### Table of lattice parameter a and minimum optical phonon frequency for crystals of space group Fm-3m

For 12 crystals of space group Fm-3m, we calculated the lattice parameter a and minimum optical phonon frequency with PW91, using VASP 6.6.1. The results are collected in the table below. No calculation was needed for the mean atomic mass, which is given by the formula.

```
crystal     a (Å)  min. optical phonon at Γ (cm⁻¹)  mean atomic mass (u)
SrCaSn2O6  8.1766                             −219                  46.1
SrSn2PbO6  8.2274                             −185                  62.8
YSn3       7.6551                               71                 111.3
YCd3       7.1892                               91                 106.5
YAl3       6.8708                              141                  42.5
Li3Au      6.3086                              159                  54.4
Li3Ag      6.4651                              159                  32.2
Li3Cd      6.6501                              172                  33.3
Li3Zn      6.4104                              179                  21.5
GaFe3      5.7473                              199                  59.3
AlFe3      5.7314                              205                  48.6
Li3Y       7.1931                              216                  27.4
```

In most cases, the crystal with the larger lattice parameter a has the lower minimum optical phonon frequency. Against the tendency, the minimum optical phonon frequency of Li3Y is higher than that of Li3Au (216 cm⁻¹ against 159 cm⁻¹), even though Li3Y has the larger lattice parameter a (7.1931 Å against 6.3086 Å). At the top of the range in minimum optical phonon frequency sits Li3Y with 216 cm⁻¹, and at the bottom SrCaSn2O6 with −219 cm⁻¹. Splitting the table helps here: 3 crystals contain tin, with a mean minimum optical phonon frequency of −111 cm⁻¹, while the other crystals average 169 cm⁻¹.

In the phonon table, negative frequencies are how the code reports imaginary frequencies. An imaginary frequency means the structure is not stable in this form.